The Young's modulus and bulk modulus given below for 8 crystals of space group I-43d were obtained from PET-OMat-S calculations performed with UPET.

| crystal | Young's modulus (GPa) | bulk modulus (GPa) |
|---|---|---|
| Sr4Pb3 | 16.23 | 25.04 |
| Sr4Sn3 | 33.41 | 30.84 |
| Sr4As3 | 43.62 | 34.02 |
| Sr4P3 | 49.16 | 38.17 |
| Zr3N4 | 62.39 | 116.28 |
| Hf3N4 | 84.63 | 145.63 |
| Hf3As4 | 132.54 | 120.12 |
| Si3N4 | 400.51 | 250.54 |

Crystals with a higher Young's modulus generally also have a higher bulk modulus, although the trend is not without exceptions. Hf3As4 and Hf3N4 depart from this trend: Hf3As4 has the higher Young's modulus (132.54 GPa against 84.63 GPa), yet its bulk modulus is lower (120.12 GPa against 145.63 GPa). The mean Young's modulus is 35.60 GPa for the 4 crystals that contain strontium and 170.02 GPa for those that do not.